### Calculated formation energy, mean nearest-neighbour distance, density and lattice parameter c of crystals of space group Cm that contain germanium

The table below lists the formation energy, mean nearest-neighbour distance, density and lattice parameter c of 10 crystals of space group Cm that contain germanium, as calculated with HSE06 in the unnamed code.

```
crystal       formation energy (eV/atom)  mean nearest-neighbour distance (Å)  density (g/cm³)  c (Å)
Cu2GeO3                           -0.828                                 1.83            5.907  5.395
Cu2GeS3                           -0.321                                 2.23            4.364  6.477
Cu2GeSe3                          -0.261                                 2.37            5.486  6.799
SiGe6Sn4C                          0.270                                 2.31            5.502  7.058
GeSn2TeSe3                        -0.217                                 2.78            5.889  7.117
Cu2GeTe3                          -0.124                                 2.56            5.932  7.304
GeSn2Te3Se                        -0.164                                 2.84            6.063  7.313
AlGa3GeSb2Te                      -0.254                                 2.54            5.048  7.421
Al3GaGeSb2Te                      -0.270                                 2.55            4.396  7.431
Zr4Si3Ge5                         -0.667                                 2.63            6.429  7.733
```

The lattice parameter c ranges from 5.395 Å for Cu2GeO3 to 7.733 Å for Zr4Si3Ge5. In general, the mean nearest-neighbour distance increases with the lattice parameter c, although the correspondence is not strict. One departure concerns AlGa3GeSb2Te and GeSn2TeSe3. With a lattice parameter c of 7.421 Å, AlGa3GeSb2Te exceeds GeSn2TeSe3 (7.117 Å), while its mean nearest-neighbour distance, at 2.54 Å, is smaller than that of GeSn2TeSe3, at 2.78 Å. With a lattice parameter c of 7.058 Å, SiGe6Sn4C closely matches GeSn2TeSe3 (7.117 Å), but the mean nearest-neighbour distance of SiGe6Sn4C, 2.31 Å, is clearly distinct from the 2.78 Å of GeSn2TeSe3. The 4 crystals that contain copper have a mean lattice parameter c of 6.494 Å, compared with 7.345 Å for the remainder. Calculations of this kind do not establish whether all of these crystals can be made, and some of them exist only on paper.